# Shear modulus, maximum zone-centre phonon frequency without LO shift and longitudinal speed of sound of selected crystals of space group P3m1 that contain platinum

For 14 crystals of space group P3m1 that contain platinum, the shear modulus, maximum zone-centre phonon frequency without LO shift and longitudinal speed of sound given below were computed with LAMMPS at the EAM level.

```json
[
  {"crystal": "Co3NiPt", "shear modulus (GPa)": 32, "max. phonon at Γ, no LO shift (cm⁻¹)": 331, "longitudinal speed of sound (km/s)": 4.5},
  {"crystal": "Co5CuPt2", "shear modulus (GPa)": 52, "max. phonon at Γ, no LO shift (cm⁻¹)": 311, "longitudinal speed of sound (km/s)": 4.5},
  {"crystal": "Fe2Co7Pt", "shear modulus (GPa)": 52, "max. phonon at Γ, no LO shift (cm⁻¹)": 309, "longitudinal speed of sound (km/s)": 4.9},
  {"crystal": "Fe2Co5Pt3", "shear modulus (GPa)": 55, "max. phonon at Γ, no LO shift (cm⁻¹)": 305, "longitudinal speed of sound (km/s)": 4.5},
  {"crystal": "Fe3CoPt2", "shear modulus (GPa)": 45, "max. phonon at Γ, no LO shift (cm⁻¹)": 291, "longitudinal speed of sound (km/s)": 4.1},
  {"crystal": "Fe3NiPdPt", "shear modulus (GPa)": 63, "max. phonon at Γ, no LO shift (cm⁻¹)": 284, "longitudinal speed of sound (km/s)": 4.9},
  {"crystal": "CoNiPt", "shear modulus (GPa)": 58, "max. phonon at Γ, no LO shift (cm⁻¹)": 278, "longitudinal speed of sound (km/s)": 4.3},
  {"crystal": "AlCuPt2", "shear modulus (GPa)": 47, "max. phonon at Γ, no LO shift (cm⁻¹)": 277, "longitudinal speed of sound (km/s)": 4.0},
  {"crystal": "FeNiPt", "shear modulus (GPa)": 48, "max. phonon at Γ, no LO shift (cm⁻¹)": 275, "longitudinal speed of sound (km/s)": 4.1},
  {"crystal": "FeCoPt", "shear modulus (GPa)": 48, "max. phonon at Γ, no LO shift (cm⁻¹)": 274, "longitudinal speed of sound (km/s)": 4.2},
  {"crystal": "Fe2PdPt", "shear modulus (GPa)": 50, "max. phonon at Γ, no LO shift (cm⁻¹)": 273, "longitudinal speed of sound (km/s)": 4.2},
  {"crystal": "CoCuPt", "shear modulus (GPa)": 50, "max. phonon at Γ, no LO shift (cm⁻¹)": 262, "longitudinal speed of sound (km/s)": 4.1},
  {"crystal": "Cu3AgPt2", "shear modulus (GPa)": 45, "max. phonon at Γ, no LO shift (cm⁻¹)": 255, "longitudinal speed of sound (km/s)": 3.8},
  {"crystal": "CuAgPt", "shear modulus (GPa)": 51, "max. phonon at Γ, no LO shift (cm⁻¹)": 207, "longitudinal speed of sound (km/s)": 3.9}
]
```

The longitudinal speed of sound generally follows the maximum zone-centre phonon frequency without LO shift, being higher in crystals whose maximum zone-centre phonon frequency without LO shift is higher. One departure from the trend concerns AlCuPt2 and Fe2PdPt: the maximum zone-centre phonon frequency without LO shift of AlCuPt2 is higher (277 cm⁻¹ versus 273 cm⁻¹), yet its longitudinal speed of sound (4.0 km/s) is lower than that of Fe2PdPt (4.2 km/s).